## Drude plasma energy, density of states near the Fermi level, product of resistivity and mean free path and lattice parameter c computed for crystals of space group R32

The table listed the Drude plasma energy, density of states near the Fermi level, product of resistivity and mean free path and lattice parameter c of 11 crystals of space group R32, calculated with PBEsol in VASP.

```
crystal,Drude plasma energy (eV),DOS within 0.2 eV of the Fermi level (states/eV per atom),resistivity × mean free path (×10⁻¹⁶ Ω m²),c (Å)
RhRu5,7.2,0.876,5.68,12.763
IrRu5,7.9,0.819,5.25,12.790
PtRu5,5.9,0.832,7.47,12.859
InCu5,7.9,0.294,8.59,12.917
Al5Mo,4.1,0.261,19.57,13.092
Al5W,4.3,0.258,18.44,13.120
TaAl5,3.8,0.212,23.20,13.268
TiAl5,4.4,0.692,11.31,13.367
InPd5,4.7,0.863,10.83,13.782
InAg5,7.4,0.271,11.00,14.329
InAu5,7.5,0.304,10.31,14.486
```

- Crystals with a larger product of resistivity and mean free path tended to have a lower Drude plasma energy.
- Compared with RhRu5, InCu5 had a larger product of resistivity and mean free path, 8.59 ×10⁻¹⁶ Ω m² against 5.68 ×10⁻¹⁶ Ω m², but a higher Drude plasma energy, 7.9 eV against 7.2 eV, contrary to the tendency.
- Another exception was found for InAg5 and PtRu5. Although InAg5 had the larger product of resistivity and mean free path, at 11.00 ×10⁻¹⁶ Ω m² compared with 7.47 ×10⁻¹⁶ Ω m² for PtRu5, its Drude plasma energy (7.4 eV) was higher than that of PtRu5 (5.9 eV).
- The product of resistivity and mean free path ranged from 5.25 ×10⁻¹⁶ Ω m² for IrRu5 to 23.20 ×10⁻¹⁶ Ω m² for TaAl5.
- For InPd5 the product of resistivity and mean free path came to 10.83 ×10⁻¹⁶ Ω m² and for InAg5 to 11.00 ×10⁻¹⁶ Ω m², almost the same, yet the Drude plasma energy was 4.7 eV for InPd5 and 7.4 eV for InAg5.
- In the series InCu5 8.59 ×10⁻¹⁶ Ω m², InAg5 11.00 ×10⁻¹⁶ Ω m², InAu5 10.31 ×10⁻¹⁶ Ω m², replacing one element by the next down the same group did not shift the product of resistivity and mean free path in a single direction.